## Results for sheets that contain hafnium: ionisation energy and electron affinity

Calculated values of ionisation energy and electron affinity are reported here for 6 sheets that contain hafnium. All calculations used r2SCAN as implemented in GPAW 26.7.0. Relaxation of the structures had been done separately with PBE+D3(BJ).

```
crystal,form,ionisation energy (eV),electron affinity (eV)
Hf3Te2SeS3,single layer,5.1,4.8
Hf2TiS6,2 layers,6.4,5.7
HfSe2,3 layers,5.8,5.1
HfSeS,single layer,6.0,5.1
HfO2,2 layers,8.2,3.0
HfTeS,"turned 180°, S over Hf",5.5,5.3
```

- The ionisation energy ranges from 5.1 eV for Hf3Te2SeS3 to 8.2 eV for HfO2.
- Within this set, ionisation energy does not follow electron affinity in any clear way.
- Mean ionisation energy: 5.6 eV for the 3 crystals that contain selenium, 6.7 eV for the remaining ones.